### The density of states near the Fermi level, substitution energy and change in volume per atom of lead-doped crystals from calculation

Every value in the table below is a calculated one: VASP was used with PBEsol to obtain the density of states near the Fermi level, substitution energy and change in volume per atom of 20 lead-doped crystals.

| crystal | crystal structure | defect | DOS within 0.4 eV of the Fermi level (states/eV per atom) | substitution energy (eV) | change in volume (%) |
|---|---|---|---|---|---|
| HfTi2TaSi8 | Pm | Pb-doped, cell of 24 atoms | 0.360 | 5.8 | 6.329 |
| La2BiO2 | I4/mmm | Pb-doped, cell of 25 atoms | 0.210 | 0.7 | 0.623 |
| Ga4Sb3P | P-43m | Pb-doped, cell of 32 atoms | 0.129 | 1.3 | 2.541 |
| Mg3Sc | Cu3Au type | Pb-doped, cell of 32 atoms | 0.819 | −1.0 | −0.069 |
| MgCu4Sn | F-43m | Pb-doped, cell of 24 atoms | 0.208 | 0.7 | 0.938 |
| Mo | bcc | Pb-doped, cell of 32 atoms | 0.618 | 2.0 | 1.326 |
| GaIn2Sb3 | P3m1 | Pb-doped, cell of 24 atoms | 0.134 | 0.9 | 1.724 |
| InAgAu | half-Heusler | Pb-doped, cell of 24 atoms | 0.367 | 0.4 | 0.874 |
| GaInTe2 | R-3m | Pb-doped, cell of 28 atoms | 0.388 | 0.2 | 1.300 |
| RuBiO3 | R3c | Pb-doped, cell of 30 atoms | 0.628 | 0.0 | 0.873 |
| TiH2 | fluorite | Pb-doped, cell of 24 atoms | 0.461 | 4.9 | 8.852 |
| TaNbC2 | P-6m2 | Pb-doped, cell of 36 atoms | 0.574 | 4.3 | 1.965 |
| ZrGaCo2 | Heusler | Pb-doped, cell of 32 atoms | 0.591 | 1.7 | 2.125 |
| WMoSi4 | I4_1/amd | Pb-doped, cell of 24 atoms | 0.335 | 7.9 | 5.782 |
| ZrN | rock salt | Pb-doped, cell of 32 atoms | 0.308 | 7.1 | 2.594 |
| Al3Co | Cu3Au type | Pb-doped, cell of 32 atoms | 0.462 | 2.6 | 3.208 |
| Al5Cu | P-3m1 | Pb-doped, cell of 24 atoms | 0.395 | 1.6 | 4.379 |
| ThNi2Ge2 | I4/mmm | Pb-doped, +0.75% biaxial strain in the (001) plane, cell of 25 atoms | 0.598 | 1.5 | 1.663 |
| Zr10Sn7 | P-31m | Pb-doped, cell of 34 atoms | 0.664 | 0.8 | 0.332 |
| LaInPd2 | P6_3/mmc | Pb-doped, cell of 32 atoms | 0.544 | 0.4 | 0.354 |

At one end of the range is Pb-doped WMoSi4, whose substitution energy is highest in the table at 7.9 eV, and at the other end is Pb-doped Mg3Sc, whose substitution energy is lowest, at −1.0 eV. A higher substitution energy and a larger change in volume per atom tend to go together in these crystals, even if not every crystal fits the pattern. Look at Pb-doped Zr10Sn7 and Pb-doped GaInTe2 to see that the rule is not strict: Pb-doped Zr10Sn7 has a higher substitution energy (0.8 eV against 0.2 eV), but a smaller change in volume per atom (0.332 % against 1.300 %).